**Computed maximum shift of a host atom, defect formation energy, density of states near the Fermi level and outward shift of the neighbours of point defects in crystals that contain silver**

The table lists the maximum shift of a host atom, defect formation energy, density of states near the Fermi level and outward shift of the neighbours of 9 point defects in crystals that contain silver, calculated at the PBEsol level with the unnamed code.

```json
[
  {"crystal": "In3Cu8Ag", "crystal structure": "R3m", "defect": "In vacancy (next to 3 Ag, 12 Cu and 1 In), cell of 35 atoms", "max. shift of a host atom (Å)": 0.527, "defect formation energy (eV)": 1.879, "DOS within 0.4 eV of the Fermi level (states/eV per atom)": 0.363, "mean outward shift of neighbours (Å)": -0.051},
  {"crystal": "ZnGaAgSe3", "crystal structure": "Cm", "defect": "Ga-on-Ag antisite, cell of 36 atoms", "max. shift of a host atom (Å)": 0.369, "defect formation energy (eV)": 0.695, "DOS within 0.4 eV of the Fermi level (states/eV per atom)": 0.035, "mean outward shift of neighbours (Å)": -0.016},
  {"crystal": "ScAgSn", "crystal structure": "P-62m", "defect": "Sc vacancy, cell of 26 atoms", "max. shift of a host atom (Å)": 0.312, "defect formation energy (eV)": 2.689, "DOS within 0.4 eV of the Fermi level (states/eV per atom)": 0.419, "mean outward shift of neighbours (Å)": -0.016},
  {"crystal": "ZrAg", "crystal structure": "P4/nmm", "defect": "Zr vacancy, cell of 31 atoms", "max. shift of a host atom (Å)": 0.229, "defect formation energy (eV)": 2.878, "DOS within 0.4 eV of the Fermi level (states/eV per atom)": 0.625, "mean outward shift of neighbours (Å)": -0.071},
  {"crystal": "Cr4InAgSe8", "crystal structure": "F-43m", "defect": "Ag-on-Se antisite (next to 3 Cr and 1 In), cell of 28 atoms", "max. shift of a host atom (Å)": 0.174, "defect formation energy (eV)": 2.608, "DOS within 0.4 eV of the Fermi level (states/eV per atom)": 0.186, "mean outward shift of neighbours (Å)": 0.097},
  {"crystal": "Mg4Ag3Au", "crystal structure": "Im-3m", "defect": "Mg-on-Ag antisite, cell of 64 atoms", "max. shift of a host atom (Å)": 0.146, "defect formation energy (eV)": 0.515, "DOS within 0.4 eV of the Fermi level (states/eV per atom)": 0.285, "mean outward shift of neighbours (Å)": 0.086},
  {"crystal": "In4CuAg", "crystal structure": "I422", "defect": "Cu vacancy, cell of 23 atoms", "max. shift of a host atom (Å)": 0.083, "defect formation energy (eV)": 0.316, "DOS within 0.4 eV of the Fermi level (states/eV per atom)": 0.411, "mean outward shift of neighbours (Å)": -0.030},
  {"crystal": "AgPt3", "crystal structure": "Cmmm", "defect": "Ag vacancy, +0.5% biaxial strain in the (110) plane, cell of 31 atoms", "max. shift of a host atom (Å)": 0.073, "defect formation energy (eV)": 1.224, "DOS within 0.4 eV of the Fermi level (states/eV per atom)": 0.907, "mean outward shift of neighbours (Å)": -0.071},
  {"crystal": "Fe3Ag", "crystal structure": "Cu3Au type", "defect": "Fe-on-Ag antisite, cell of 32 atoms", "max. shift of a host atom (Å)": 0.050, "defect formation energy (eV)": 0.842, "DOS within 0.4 eV of the Fermi level (states/eV per atom)": 1.021, "mean outward shift of neighbours (Å)": -0.050}
]
```

In general, the outward shift of the neighbours is smaller where the density of states near the Fermi level is higher, although the relation is not strict. A counterexample is given by the Sc vacancy in ScAgSn and the In vacancy in In3Cu8Ag. With a density of states near the Fermi level of 0.419 states/eV per atom, the Sc vacancy in ScAgSn exceeds the In vacancy in In3Cu8Ag (0.363 states/eV per atom) in this respect, but its outward shift of the neighbours, -0.016 Å, is larger than the -0.051 Å found for the In vacancy in In3Cu8Ag. Each defect is taken to be neutral, and its energy is defined relative to the pure elements with which atoms are exchanged.